### Calculated mean nearest-neighbour distance and density of crystals of four elements

The table below lists the mean nearest-neighbour distance and density of 13 crystals of four elements, as calculated with rev-vdW-DF2 in VASP. The mean atomic mass is not a result of the calculations but follows directly from the chemical formula.

| crystal | mean nearest-neighbour distance (Å) | density (g/cm³) | mean atomic mass (u) |
|---|---|---|---|
| Re4Te6SeS (P3m1) | 2.6277 | 9.402 | 135 |
| W2Mo2Te3Se5 (P3m1) | 2.5958 | 8.305 | 111 |
| HfTaSnTe6 (P3m1) | 2.8861 | 7.729 | 138 |
| CdCuSnO3 (P4mm) | 2.1138 | 7.046 | 57 |
| NiCuTeSe (Pmm2) | 2.4401 | 6.961 | 82 |
| InGe2BiTe5 (P3m1) | 2.9849 | 6.769 | 123 |
| Si4GePb2C5 (P3m1) | 2.0231 | 6.277 | 55 |
| V2Mo2Se7S (P3m1) | 2.4924 | 6.109 | 73 |
| GaSb3Te2Se4 (Cm) | 2.7954 | 6.005 | 101 |
| Ti2TeSe2S (Pm) | 2.5390 | 5.032 | 69 |
| Si3Ge2SnC2 (R3m) | 2.1483 | 4.781 | 47 |
| VSn2SeS5 (P3m1) | 2.5312 | 4.486 | 59 |
| RbInH2O2 (Amm2) | 1.4575 | 3.941 | 39 |

As a rule, those crystals whose mean atomic mass is higher also have a mean nearest-neighbour distance that is larger. Not every pair follows the trend. NiCuTeSe, whose mean atomic mass is higher than that of Ti2TeSe2S (82 u versus 69 u), has a mean nearest-neighbour distance of 2.4401 Å, which is smaller than the 2.5390 Å found for Ti2TeSe2S. Among the crystals in the table, InGe2BiTe5 has the largest mean nearest-neighbour distance, at 2.9849 Å, while RbInH2O2 has the smallest, at 1.4575 Å. Whether each of these crystals can actually be made is not settled by such calculations, and some are known only on paper.